Films with (100) faces compared by minimum direct gap, ionisation energy and electron affinity

The table below lists the minimum direct gap, ionisation energy and electron affinity of 8 films with (100) faces, all calculated with PBEsol in GPAW.

| crystal | crystal structure | film | minimum direct gap (eV) | ionisation energy (eV) | electron affinity (eV) |
|---|---|---|---|---|---|
| GeO2(100) | P4_12_12 | 10.0 Å | 3.2 | 8.3 | 5.1 |
| NbPO5(100) | P4/nmm | 9.7 Å | 2.5 | 7.6 | 5.3 |
| NaInTeSe(100) | C2/m | 8.0 Å | 1.8 | 5.8 | 4.0 |
| HfSnO4(100) | Cmmm | 13.6 Å | 1.6 | 7.6 | 6.1 |
| Si3GeC2(100) | C2 | 5.0 Å | 0.4 | 4.3 | 4.2 |
| Al2GaAs3(100) | I-4m2 | 10.0 Å | 1.2 | 5.2 | 4.5 |
| GaAlSb2(100) | P-4m2 | 19.6 Å | 0.7 | 4.7 | 4.1 |
| In4SbPN2(100) | – | 8 Å, Sb at the surface | 1.0 | 5.1 | 4.1 |

The largest minimum direct gap belongs to GeO2(100) (3.2 eV), while Si3GeC2(100) has the smallest (0.4 eV). As a rule of thumb, the ionisation energy follows the minimum direct gap here. A crystal whose minimum direct gap is larger mostly has an ionisation energy that is higher. One exception is NaInTeSe(100). Its minimum direct gap of 1.8 eV is larger than the 1.6 eV of HfSnO4(100), but its ionisation energy, at 5.8 eV, is lower than that of HfSnO4(100), at 7.6 eV. On average, the minimum direct gap is 2.4 eV for the 3 crystals that contain oxygen and 1.0 eV for the remaining ones.